Elastic constant C11 and density for a set of crystals that contain gold

For 12 crystals that contain gold, the elastic constant C11 and density were calculated in UPET at the PET-OMat-S level and are listed below.

```
crystal             C11 (GPa)  density (g/cm³)
In4AgAu (P4/mmm)         70.1              8.4
Mg6AgAu (P4/mmm)         66.4              4.7
LiAlAgAu (F-43m)         68.4              8.7
InAu2PdSn (P3m1)         86.0             11.3
Cs4AuRhC4 (P-3m1)        28.9              4.8
In2AuBi (F-43m)          38.6             10.1
NaAu2 (P6/mmm)          110.0             11.7
ZnAu (CsCl type)        114.2             13.5
Ag3Au3Sb2 (P-6m2)        84.3             12.1
GaAu3 (Cu3Au type)      109.0             15.5
InCuAuBi (P3m1)          88.5             10.7
AlAgAu4 (P-6m2)         149.7             14.5
```

- The highest elastic constant C11 in the table belongs to AlAgAu4 (149.7 GPa), the lowest to Cs4AuRhC4 (28.9 GPa).
- As a general tendency, a higher elastic constant C11 goes with a higher density in this table.
- Compare In4AgAu with In2AuBi. The elastic constant C11 of In4AgAu is higher (70.1 GPa against 38.6 GPa), yet its density (8.4 g/cm³) is lower than that of In2AuBi (10.1 g/cm³).